## A comparison of maximum gap near the Fermi level and defect formation energy for point defects in crystals that contain mercury

In the following table I have gathered the maximum gap near the Fermi level and defect formation energy of 7 point defects in crystals that contain mercury, which were obtained from PBE calculations carried out in SIESTA.

| crystal | crystal structure | defect | max. gap near the Fermi level (eV) | defect formation energy (eV) |
|---|---|---|---|---|
| HgZnTe2 | R3m | Zn vacancy, cell of 27 atoms | 0.5 | 2.12 |
| ZnHgO2 | P3m1 | O vacancy (4-fold site), cell of 35 atoms | 0.5 | 2.65 |
| ZnHgS2 | P3m1 | Hg-on-Zn antisite, cell of 36 atoms | 0.6 | 0.75 |
| MgHgS2 | P-4m2 | Mg interstitial, cell of 33 atoms | 1.0 | 0.89 |
| ZnHg2S3 | P3m1 | Hg interstitial, cell of 25 atoms | 0.3 | 1.98 |
| CdHgSeS | P3m1 | Hg vacancy, cell of 35 atoms | 0.4 | 2.24 |
| Mg3HgSe2S2 | Pmm2 | Se-on-Hg antisite, cell of 32 atoms | 1.2 | 2.13 |

For these crystals, the defect formation energy and the maximum gap near the Fermi level vary without any clear connection to each other. Of all the crystals in the table, the Se-on-Hg antisite in Mg3HgSe2S2 has the largest maximum gap near the Fermi level at 1.2 eV, while the Hg interstitial in ZnHg2S3 has the smallest maximum gap near the Fermi level at 0.3 eV. Among the 4 crystals that contain zinc, the maximum gap near the Fermi level averages 0.5 eV, whereas the other crystals average 0.9 eV. The crystals the Zn vacancy in HgZnTe2 and the Se-on-Hg antisite in Mg3HgSe2S2 show that a similar defect formation energy does not mean a similar maximum gap near the Fermi level, since their defect formation energy values are 2.12 eV and 2.13 eV but their maximum gap near the Fermi level values are 0.5 eV and 1.2 eV.